We calculated the outward shift of the neighbours and density of states near the Fermi level of 15 tantalum vacancies with PBE+D3(BJ) in VASP, and the table summarizes the results.

| crystal | crystal structure | defect | mean outward shift of neighbours (Å) | DOS within 0.4 eV of the Fermi level (states/eV per atom) |
|---|---|---|---|---|
| TaSe2 | P6_3/mmc | Ta vacancy (site 2 of 2), cell of 35 atoms | 0.0 | 0.53 |
| TaMoSe2S2 | P-6m2 | Ta vacancy, −3% biaxial strain in the (0001) plane, cell of 23 atoms | 0.0 | 0.23 |
| Ta3NbS8 | Imm2 | Ta vacancy (site 1 of 2), cell of 23 atoms | 0.0 | 0.60 |
| TaVSe4 | P-6m2 | Ta vacancy, cell of 23 atoms | 0.0 | 0.53 |
| TaMoSe3S | P3m1 | Ta vacancy, cell of 23 atoms | 0.0 | 0.25 |
| TaPtSe2S2 | P-3m1 | Ta vacancy, cell of 23 atoms | -0.1 | 0.32 |
| TaSeS | P3m1 | Ta vacancy (site 4 of 4), cell of 35 atoms | 0.5 | 0.56 |
| Ta2Se3S | P3m1 | Ta vacancy (next to 6 Se), cell of 23 atoms | -0.1 | 0.51 |
| Ta2WMoS8 | Pmm2 | Ta vacancy (site 2 of 2), cell of 23 atoms | 0.0 | 0.53 |
| TaWS4 | P-6m2 | Ta vacancy, cell of 23 atoms | 0.0 | 0.28 |
| TaSnS4 | P2/m | Ta vacancy, cell of 23 atoms | 0.2 | 0.27 |
| Ta2Se | P4/nmm | Ta vacancy (8-fold site), cell of 23 atoms | -0.1 | 0.48 |
| Ta3MoSe8 | Cm | Ta vacancy (site 3 of 3), cell of 23 atoms | 0.0 | 0.50 |
| TaMoS4 | P-6m2 | Ta vacancy, cell of 23 atoms | 0.0 | 0.28 |
| TaWSe4 | P-6m2 | Ta vacancy, cell of 23 atoms | 0.0 | 0.29 |

The Ta vacancy in Ta3NbS8 has the highest density of states near the Fermi level in the table (0.60 states/eV per atom), and the Ta vacancy in TaMoSe2S2 the lowest (0.23 states/eV per atom). We see no clear trend connecting the density of states near the Fermi level to the outward shift of the neighbours here.